The 15 point defects in crystals that contain oxygen in the table below are compared by their distance to the site's neighbours and change in volume per atom. Every entry is a calculated value, obtained with MACE-MPA-0 as implemented in MACE.

| crystal | crystal structure | defect | mean distance to neighbours (Å) | change in volume (%) |
|---|---|---|---|---|
| SiGeO4 | Cmmm | Fe-doped, cell of 24 atoms | 1.95 | 2.755 |
| WO3 | Pmmn | Ta-doped, −1% biaxial strain in the (100) plane, cell of 32 atoms | 1.97 | 0.248 |
| Mg2ZnCdO4 | R3m | Al-doped, cell of 32 atoms | 1.99 | -0.452 |
| Al2SiO5 | P-1 | Ga-doped, cell of 32 atoms | 2.00 | 1.175 |
| TaNbO5 | Pmc2_1 | Hf-doped, cell of 28 atoms | 2.02 | 0.035 |
| Fe3PO7 | R3m | Cl-doped, cell of 33 atoms | 2.04 | 4.626 |
| CaZn3O4 | Amm2 | 6.25% N | 2.05 | 0.277 |
| AgO | P4_2/mmc | 25% Li | 2.07 | -8.015 |
| MgZnO2 | R-3m | N-doped, cell of 28 atoms | 2.10 | 0.193 |
| CdSnO3 | R32 | 16.7% N | 2.18 | 1.195 |
| CuScO2 | P6_3/mmc | Se-doped, cell of 32 atoms | 2.26 | 1.656 |
| Mg4ZnO5 | C2/m | 6.67% F | 2.27 | 2.067 |
| MgZnIn4O8 | F-43m | 3.12% F | 2.36 | 0.418 |
| Na2SiO3 | Cmc2_1 | 25% Zn | 2.41 | -0.062 |
| LiNbO3 | R3c | 12.5% K | 2.58 | 5.344 |

The distance to the site's neighbours does not appear to follow the change in volume per atom in any recognisable way here. The largest change in volume per atom in the table belongs to LiNbO3 with 12.5% K (5.344 %), the smallest to AgO with 25% Li (-8.015 %).